Below are maximum atomic spin moment and density of states near the Fermi level for 14 films that contain manganese, as obtained from calculations with r2SCAN in the unnamed code. The geometries were taken from a previous relaxation with PBEsol.

```
crystal            crystal structure                     film  max. spin moment of an atom (μB)  DOS within 0.2 eV of the Fermi level (states/eV per atom)
MnFe2Co(110)                  P4/mmm                    7.8 Å                              3.53                                                      0.821
Mn3Co3Br2F10(100)                  –  10 Å, Br at the surface                              4.23                                                      0.187
MnCo2Si(110)                 Heusler                    5.9 Å                              3.60                                                      0.526
Ti3Mn3Sn2(0001)                    –   8 Å, Ti at the surface                              2.71                                                      0.799
NaMnP(100)                    P4/nmm                   11.1 Å                              3.08                                                      0.455
MnCoNiPd(110)                      –   8 Å, Co at the surface                              3.73                                                      0.604
Mn2Fe3Ni5B10(010)                  –   7 Å, Mn at the surface                              3.09                                                      0.430
MnFeSeS(11-20)                   R3m                    7.0 Å                              3.68                                                      0.499
MnFeB2(100)                        –   7 Å, Fe at the surface                              2.90                                                      0.511
Mn4Fe9Co2(001)                     –  13 Å, Co at the surface                              2.97                                                      0.826
ScMnNi2P2(010)                Pmc2_1                    6.9 Å                              3.44                                                      0.578
TiMnSb2(11-20)                     –   8 Å, Ti at the surface                              3.43                                                      0.564
CaMnBi2(100)                  P4/nmm                    4.5 Å                              3.95                                                      0.498
MnFe2(10-10)                   P-3m1                    6.8 Å                              3.61                                                      0.828
```

In this table, maximum atomic spin moment and density of states near the Fermi level appear unrelated. MnCo2Si(110) and MnFe2(10-10) have nearly the same maximum atomic spin moment (3.60 μB and 3.61 μB) but clearly different densities of states near the Fermi level (0.526 states/eV per atom and 0.828 states/eV per atom). Mn3Co3Br2F10(100) has the largest maximum atomic spin moment, at 4.23 μB. Ti3Mn3Sn2(0001) has the smallest, at 2.71 μB.